**Crystals of three elements and their calculated density and volume per atom**

Calculations with Quantum ESPRESSO 7.5 at the PBE level supply the density and volume per atom of the 10 crystals of three elements assembled in the table.

| crystal | density (g/cm³) | volume per atom (Å³) |
|---|---|---|
| FeNi2Pt (R-3m) | 12.13 | 12.61 |
| TaNbC2 (C2/m) | 11.01 | 11.23 |
| WSnC2 (P3m1) | 9.14 | 14.84 |
| Fe2Se3S (Pm) | 6.63 | 15.89 |
| LiTaO3 (C2/c) | 6.35 | 12.33 |
| HfTiO4 (I-4m2) | 6.18 | 13.01 |
| Cd2SO4 (P2/c) | 4.27 | 17.82 |
| CaBe2Ge2 (P4/nmm) | 4.21 | 16.03 |
| Rb2SnI6 (Fm-3m) | 4.17 | 46.48 |
| Al6As5P (Cm) | 3.40 | 23.08 |

The largest volume per atom in the set belongs to Rb2SnI6 (46.48 Å³), and the smallest to TaNbC2 (11.23 Å³). On the whole, the volume per atom and the density move in opposite directions: where the volume per atom is larger, the density is usually lower. One pair that goes against it is WSnC2 and LiTaO3. Although WSnC2 has the larger volume per atom, 14.84 Å³ compared with 12.33 Å³, its density of 9.14 g/cm³ is higher than the 6.35 g/cm³ of LiTaO3. The larger volume per atom of WSnC2 is more than offset by the heavier atoms it contains, with a mean mass of 81.6 u compared with 47.2 u for LiTaO3, and this is why WSnC2 is the denser of the two.